Calculations with rSCAN in GPAW provide the transverse speed of sound, mean nearest-neighbour distance, bulk modulus and density of the 10 crystals of two elements compiled below.

```
crystal,structure,transverse speed of sound (km/s),mean nearest-neighbour distance (Å),bulk modulus (GPa),density (g/cm³)
LaZn,CsCl type,2.055,3.25,48.8,6.4
BaCl2,fluorite,1.928,3.18,32.6,3.5
AlSb,zinc blende,2.796,2.67,55.8,4.2
InAs,zinc blende,2.293,2.64,56.8,5.5
CuI,zinc blende,1.634,2.62,43.0,5.7
AlNi,CsCl type,3.614,2.48,176.2,6.1
AlAs,zinc blende,3.493,2.46,76.0,3.7
GaP,zinc blende,3.722,2.37,91.8,4.1
CuCl,zinc blende,1.423,2.32,58.2,4.3
GaP,R-3m,3.713,2.30,83.6,4.1
```

The transverse speed of sound ranges from 1.423 km/s for CuCl to 3.722 km/s for GaP (zinc blende). Crystals with a higher transverse speed of sound tend to have a higher bulk modulus. LaZn and CuCl depart from this tendency. LaZn has the higher transverse speed of sound (2.055 km/s against 1.423 km/s), yet its bulk modulus (48.8 GPa) is lower than that of CuCl (58.2 GPa). For the 3 crystals that contain aluminium, the transverse speed of sound averages 3.301 km/s. The other crystals average 2.395 km/s.